For 10 crystals of space group I-4, the table gives the band gap and formation energy. The values come from calculations with PBEsol, carried out in GPAW. The mean atomic mass in the table comes from the chemical formula, not from the calculations.

<table>
<tr><th>crystal</th><th>band gap (eV)</th><th>formation energy (eV/atom)</th><th>mean atomic mass (u)</th></tr>
<tr><td>MgCu4O5</td><td>0.0</td><td>−0.824</td><td>35.8</td></tr>
<tr><td>CaMgMo2Se8</td><td>0.0</td><td>−0.482</td><td>74.0</td></tr>
<tr><td>CaCu2PbSe4</td><td>0.0</td><td>−0.521</td><td>86.3</td></tr>
<tr><td>MgCu2GeTe4</td><td>0.0</td><td>−0.226</td><td>91.8</td></tr>
<tr><td>CdAu2SiSe4</td><td>0.0</td><td>−0.201</td><td>106.3</td></tr>
<tr><td>CuAgHgGeS4</td><td>0.0</td><td>−0.298</td><td>71.6</td></tr>
<tr><td>CuAgHgSnS4</td><td>0.0</td><td>−0.305</td><td>77.4</td></tr>
<tr><td>CuAgHgPbS4</td><td>0.0</td><td>−0.197</td><td>88.4</td></tr>
<tr><td>MgCd4O5</td><td>0.2</td><td>−1.324</td><td>55.4</td></tr>
<tr><td>GaInCu2Te4</td><td>0.2</td><td>−0.239</td><td>102.8</td></tr>
</table>

The formation energy and the mean atomic mass mostly rise together in this table. Compare CuAgHgGeS4 with CaCu2PbSe4. The formation energy is −0.298 eV/atom for CuAgHgGeS4 and −0.521 eV/atom for CaCu2PbSe4. The mean atomic mass, however, is 71.6 u for CuAgHgGeS4 and 86.3 u for CaCu2PbSe4, so it is lower for CuAgHgGeS4. For the 4 crystals that contain magnesium, the mean formation energy is −0.714 eV/atom. It is −0.293 eV/atom for all other crystals.

The calculations leave open whether each of these crystals can be made. Some exist only as proposals on paper.